## Table of formation energy and volume per atom for crystals of space group Pmmn

Below are the formation energy and volume per atom of 10 crystals of space group Pmmn, all calculated with SevenNet-0 using SevenNet 0.13.0.

```json
[
  {"crystal": "Nb2O5", "formation energy (eV/atom)": -2.57, "volume per atom (Å³)": 14.71},
  {"crystal": "ZrTiN2", "formation energy (eV/atom)": -1.72, "volume per atom (Å³)": 11.03},
  {"crystal": "ZnSnO2", "formation energy (eV/atom)": -1.09, "volume per atom (Å³)": 14.80},
  {"crystal": "ScInN2", "formation energy (eV/atom)": -0.84, "volume per atom (Å³)": 12.25},
  {"crystal": "AlCu3", "formation energy (eV/atom)": -0.20, "volume per atom (Å³)": 12.41},
  {"crystal": "InAu3", "formation energy (eV/atom)": -0.13, "volume per atom (Å³)": 19.02},
  {"crystal": "Cu3Ge", "formation energy (eV/atom)": -0.01, "volume per atom (Å³)": 12.80},
  {"crystal": "PtRu5", "formation energy (eV/atom)": 0.02, "volume per atom (Å³)": 14.31},
  {"crystal": "NiAg2Sn", "formation energy (eV/atom)": 0.03, "volume per atom (Å³)": 17.16},
  {"crystal": "NiPd", "formation energy (eV/atom)": 0.06, "volume per atom (Å³)": 13.28}
]
```

In this set, InAu3 has the largest volume per atom and ZrTiN2 the smallest volume per atom, with values of 19.02 Å³ and 11.03 Å³. Knowing the formation energy of a crystal in this set says little about its volume per atom.